**Computed formation energies for a set of crystals that contain titanium**

Calculated values (r2SCAN, VASP 6.6.1) of the formation energies are tabulated for 9 crystals that contain titanium. The mean atomic mass is not a calculated result. It follows from the formula.

```json
[
  {"crystal": "Ti8Al4CN3 (P-3m1)", "formation energy (eV/atom)": -1.184, "mean atomic mass (u)": 34.1},
  {"crystal": "ZrTiGe2O6 (P4/mmm)", "formation energy (eV/atom)": -2.149, "mean atomic mass (u)": 38.0},
  {"crystal": "Ti6NO (P-31c)", "formation energy (eV/atom)": -1.323, "mean atomic mass (u)": 39.7},
  {"crystal": "ZrTi2NbSi8 (Cm)", "formation energy (eV/atom)": -0.526, "mean atomic mass (u)": 42.0},
  {"crystal": "ZrTi2MoSi4 (Pmm2)", "formation energy (eV/atom)": -0.418, "mean atomic mass (u)": 49.4},
  {"crystal": "Ti3WSi4 (Pm)", "formation energy (eV/atom)": -0.588, "mean atomic mass (u)": 55.0},
  {"crystal": "TiAlCoRu (F-43m)", "formation energy (eV/atom)": -0.763, "mean atomic mass (u)": 58.7},
  {"crystal": "Ti3Sb (Pm-3n)", "formation energy (eV/atom)": -0.427, "mean atomic mass (u)": 66.3},
  {"crystal": "TiPd (R-3m)", "formation energy (eV/atom)": -0.357, "mean atomic mass (u)": 77.1}
]
```

The mean atomic mass and the formation energy tend to increase together. Against the tendency, the formation energy of TiAlCoRu is lower than that of ZrTi2NbSi8 (-0.763 eV/atom against -0.526 eV/atom), although TiAlCoRu has the higher mean atomic mass (58.7 u against 42.0 u). Of all entries, the formation energy is highest for TiPd, at -0.357 eV/atom, and lowest for ZrTiGe2O6, at -2.149 eV/atom.